### Results for point defects in crystals that contain hafnium: gap between filled and empty levels, outward shift of the neighbours and defect formation energy

This table collects 11 point defects in crystals that contain hafnium. Their gap between filled and empty levels, outward shift of the neighbours and defect formation energy were calculated with VASP at the PBEsol level.

```
crystal,crystal structure,defect,gap between filled and empty levels (eV),mean outward shift of neighbours (Å),defect formation energy (eV)
ZrHfSe4,–,"Zr-on-Hf antisite, sheet, cell of 36 atoms",0.31,0.0,0.0
HfTi3O8,P2,"Ti vacancy (site 1 of 3), cell of 23 atoms",0.00,0.2,15.9
HfSi3O8,C2,"O vacancy (site 2 of 4), cell of 23 atoms",4.80,-0.3,5.5
Zr2HfS6,P-3m1,"S vacancy (next to 3 Hf, 3 S and 1 Zr), cell of 35 atoms",0.00,-0.2,-0.5
Cs2HfF6,P-3m1,"Cs vacancy, cell of 26 atoms",0.00,0.1,7.1
SrHfSb2Te2,Pmm2,"Sr-on-Te antisite (9-fold site), −0.75% biaxial strain in the (100) plane, cell of 24 atoms",0.00,0.1,1.6
HfGeSn2O8,Immm,"O vacancy (next to 1 Ge and 2 Sn), cell of 23 atoms",0.75,0.0,4.0
Mg4HfTiO8,P222_1,"O vacancy (site 2 of 4), cell of 27 atoms",0.72,0.0,6.5
ZrHfO4,I4_1/a,"Hf vacancy, cell of 23 atoms",0.00,0.3,17.1
ZrHfTi2O8,I-4,"O vacancy (site 1 of 2), cell of 23 atoms",0.48,-0.1,5.6
Hf2SnS6,–,"S vacancy (next to 3 Hf), sheet, cell of 26 atoms",0.00,0.3,2.6
```

The outward shift of the neighbours mostly runs against the gap between filled and empty levels: when the gap between filled and empty levels is larger, the outward shift of the neighbours is usually smaller. One exception is the Zr-on-Hf antisite in ZrHfSe4. Its gap between filled and empty levels is larger than that of the S vacancy in Zr2HfS6 (0.31 eV against 0.00 eV), yet its outward shift of the neighbours is larger (0.0 Å against -0.2 Å). The same happens with the O vacancy in HfGeSn2O8 and the O vacancy in ZrHfTi2O8. Although the O vacancy in HfGeSn2O8 has a larger gap between filled and empty levels than the O vacancy in ZrHfTi2O8 (0.75 eV versus 0.48 eV), its outward shift of the neighbours of 0.0 Å is larger than that of the O vacancy in ZrHfTi2O8, which is -0.1 Å.